Below are calculated values for 9 crystals of space group P1 that contain silicon. The table gives the density and volume per atom, computed with PBEsol in VASP.

```
crystal	density (g/cm³)	volume per atom (Å³)
Si	2.3	20.17
Si7Ge9	4.1	21.47
CaSiH6	1.7	9.17
SiGe3	4.8	21.22
Ni11Si4	7.8	10.81
NiSi	6.3	11.46
Si3Ge5	4.3	21.61
Hf8Si13	8.0	17.81
Hf2Si3	8.0	18.40
```

No clear link between the density and the volume per atom appears in these results. Density equals mean atomic mass divided by volume per atom. In practice we use u and Å³ and multiply by 1.6605. The result is in g/cm³.